What the table holds is the lattice parameter a and minimum direct gap of 9 crystals of space group Fm-3m that contain oxygen, and every value comes from an AM05 calculation run in SIESTA 5.4.2.

```
crystal     a (Å)  minimum direct gap (eV)
NaZr2BiO6  8.2259                    0.794
Ba2ZrTiO6  8.1614                    2.295
TiSnPb2O6  8.0444                    2.488
NaLaZr2O6  8.2242                    2.568
TaAlPb2O6  7.8527                    2.659
Ba2TiSnO6  8.1391                    2.725
Ba2NbAlO6  7.9611                    2.970
Sr2TiSnO6  7.9957                    3.171
Ca2TiSnO6  7.9099                    3.200
```

On the whole, minimum direct gap and lattice parameter a pull in opposite directions, in the sense that crystals whose minimum direct gap is larger mostly have a smaller lattice parameter a. Take Sr2TiSnO6 and TaAlPb2O6, though. The minimum direct gap of Sr2TiSnO6 is larger, 3.171 eV to 2.659 eV, but its lattice parameter a, at 7.9957 Å, is larger than the 7.8527 Å of TaAlPb2O6. On average, the 3 crystals that contain zirconium come to a lattice parameter a of 8.2038 Å, while the remaining crystals average 7.9838 Å. Here is a group trend. Moving one element down its column of the periodic table, the lattice parameter a grows each time: Ca2TiSnO6 7.9099 Å, Sr2TiSnO6 7.9957 Å, Ba2TiSnO6 8.1391 Å.